### Crystals that contain hafnium: mean nearest-neighbour distances

For 13 crystals that contain hafnium we calculated the mean nearest-neighbour distances with r2SCAN, using VASP, and collected the results in the table below. The column with the mean atomic mass was not calculated. It is simply worked out from the chemical formula.

| crystal | structure | mean nearest-neighbour distance (Å) | mean atomic mass (u) |
|---|---|---|---|
| HfGeSn2N4 | Cm | 1.98 | 68.07 |
| HfTi5Cr2N8 | I4/mmm | 2.08 | 39.62 |
| Ba3HfTi2O9 | Pmm2 | 2.12 | 55.35 |
| Sr2HfSnO6 | Fm-3m | 2.21 | 56.84 |
| Zr2HfTiN4 | C2/m | 2.22 | 58.10 |
| Sr2ZrHfO6 | P4/mmm | 2.23 | 54.09 |
| HfN | rock salt | 2.26 | 96.25 |
| Hf2Ni3Si4 | Cmce | 2.40 | 71.71 |
| Hf2TiNbS8 | Cmm2 | 2.42 | 62.85 |
| HfSnSe2S2 | C2 | 2.44 | 86.54 |
| HfTiS2 | Imm2 | 2.53 | 72.62 |
| HfTiSiGe | Cmm2 | 2.61 | 81.77 |
| Hf3Bi | P6_3/mmc | 3.08 | 186.11 |

The mean nearest-neighbour distance ranges from 1.98 Å for HfGeSn2N4 to 3.08 Å for Hf3Bi. As a rule, the mean atomic mass is higher where the mean nearest-neighbour distance is larger. This is a tendency, not a strict law. Sr2ZrHfO6 and HfGeSn2N4 are an example where the tendency fails: the mean nearest-neighbour distance of Sr2ZrHfO6 is larger (2.23 Å against 1.98 Å), and still its mean atomic mass, 54.09 u, is lower than the 68.07 u found for HfGeSn2N4. Compare HfTiS2 with HfN as well: HfTiS2 has the larger mean nearest-neighbour distance of the two, 2.53 Å against 2.26 Å, and still its mean atomic mass, 72.62 u, is lower than the 96.25 u found for HfN.